**Crystals that contain aluminium: onset of strong absorption and band gap**

Take 10 crystals that contain aluminium. Their onset of strong absorption and band gap were worked out with PBEsol in GPAW 26.7.0, and that is what the table shows. The mean atomic mass is just the formula worked out, not something the calculations produce.

\begin{tabular}{lrrrr}
\hline
crystal & structure & onset of absorption above 10 per μm (eV) & mean atomic mass (u) & band gap (eV) \\
\hline
Al2TeSeS & Cc & 2.8 & 59 & 2.4 \\
Na2AlBS4 & I-4 & 4.2 & 27 & 3.6 \\
AlGa3Te2Se2S2 & P1 & 2.5 & 71 & 1.7 \\
NaAlAgBS4 & I-4 & 3.0 & 37 & 2.2 \\
TaAlPb2O6 & P4/mmm & 3.3 & 72 & 1.4 \\
Al2AsN & Cm & 2.5 & 36 & 1.3 \\
LaAlO3 & cubic perovskite & 4.6 & 43 & 3.4 \\
AlAgO2 & R-3m & 2.8 & 42 & 1.5 \\
AlGa2Ag3S6 & P31c & 2.0 & 57 & 1.0 \\
AlAg2BS4 & I-4 & 3.0 & 48 & 2.0 \\
\hline
\end{tabular}

LaAlO3 comes out with the highest onset of strong absorption in the table, 4.6 eV, while AlGa2Ag3S6 has the lowest, 2.0 eV. Looking across the table, a higher onset of strong absorption tends to come with a larger band gap. The tendency does not hold for every pair. TaAlPb2O6 has the higher onset of strong absorption (3.3 eV against 2.8 eV for Al2TeSeS), yet its band gap of 1.4 eV is smaller than that of Al2TeSeS, at 2.4 eV. The 3 crystals that contain oxygen have a mean onset of strong absorption of 3.6 eV, while the others average 2.9 eV.

Some of these crystals exist only on paper, and calculations of this kind don't show whether all of them can be made.